## Computed distance to the site's neighbours and substitution energy for a set of germanium-doped crystals

We calculated the distance to the site's neighbours and substitution energy of 8 germanium-doped crystals with MACE-MPA-0, using MACE, and collect the results in the table below.

```
crystal     crystal structure                      defect  mean distance to neighbours (Å)  substitution energy (eV)
Ga3PN2                   P3m1  Ge-doped, cell of 36 atoms                             1.94                      0.61
Al2AsP                   P3m1  Ge-doped, cell of 36 atoms                             2.44                      0.84
GaN               zinc blende  Ge-doped, cell of 32 atoms                             1.90                      0.99
SnSiO4                P-42_1m  Ge-doped, cell of 24 atoms                             1.94                     -0.07
Al2GaIn2N5                R3m  Ge-doped, cell of 30 atoms                             1.89                     -1.14
V6Ni16Si7               Fm-3m  Ge-doped, cell of 29 atoms                             2.28                      1.24
SiPbC2                  P-4m2  Ge-doped, cell of 32 atoms                             2.01                      1.18
AcN                  wurtzite  Ge-doped, cell of 48 atoms                             2.97                      2.37
```

The distance to the site's neighbours ranges from 1.89 Å for Ge-doped Al2GaIn2N5 to 2.97 Å for Ge-doped AcN. A higher substitution energy is, for most of the crystals, accompanied by a larger distance to the site's neighbours.

For Ge-doped SiPbC2 and Ge-doped Al2AsP the trend is reversed: Ge-doped SiPbC2 has the higher substitution energy of the two (1.18 eV against 0.84 eV), while its distance to the site's neighbours is smaller (2.01 Å against 2.44 Å). For the 3 crystals that contain gallium, we obtain a mean distance to the site's neighbours of 1.91 Å, while the rest average 2.33 Å. The defects were treated as neutral, and their energies are referenced to atoms exchanged with the pure elements.